Progress table: longitudinal speed of sound, transverse speed of sound, lattice parameter c and elastic constant C13 of crystals of space group R3c that contain oxygen

This report covers 20 crystals of space group R3c that contain oxygen. For each of them I calculated the longitudinal speed of sound, transverse speed of sound, lattice parameter c and elastic constant C13 with MACE-MPA-0 in MACE 0.3.16, and the table gives the values.

| crystal | longitudinal speed of sound (km/s) | transverse speed of sound (km/s) | c (Å) | C13 (GPa) |
|---|---|---|---|---|
| Ag3AsO3 | 3.1 | 1.43 | 10.4349 | 51.23 |
| RuBiO3 | 4.3 | 1.98 | 13.3972 | 92.68 |
| LiBiO3 | 4.5 | 2.64 | 14.4481 | 50.01 |
| NaBiO3 | 4.6 | 2.54 | 14.4472 | 59.08 |
| LiTaO3 | 5.6 | 3.40 | 13.9394 | 73.44 |
| CuSnO3 | 5.7 | 2.38 | 14.2207 | 123.03 |
| LuYO3 | 5.7 | 3.10 | 15.0577 | 89.26 |
| LiNbO3 | 5.9 | 3.13 | 14.2041 | 50.81 |
| YGaO3 | 5.9 | 3.24 | 13.6441 | 67.88 |
| NaNbO3 | 5.9 | 3.05 | 14.0311 | 55.17 |
| YInO3 | 6.1 | 3.11 | 15.0398 | 97.38 |
| TiInO3 | 6.2 | 2.92 | 14.0205 | 113.08 |
| GaInO3 | 6.2 | 3.26 | 14.0335 | 95.30 |
| ZrCdO3 | 6.2 | 3.10 | 14.7149 | 115.90 |
| MgHfO3 | 6.3 | 3.54 | 14.3157 | 101.89 |
| MnSnO3 | 6.6 | 3.36 | 14.3620 | 119.20 |
| AlInO3 | 7.0 | 3.91 | 13.5570 | 84.71 |
| ScFeO3 | 7.6 | 3.99 | 14.1505 | 102.64 |
| TiAlO3 | 8.5 | 4.37 | 13.3269 | 118.80 |
| AlGaO3 | 8.5 | 4.75 | 13.3023 | 119.45 |

As far as these results go, there is no clear link between transverse speed of sound and lattice parameter c. Of the crystals in the table, LuYO3 has the largest lattice parameter c (15.0577 Å) and Ag3AsO3 the smallest lattice parameter c (10.4349 Å).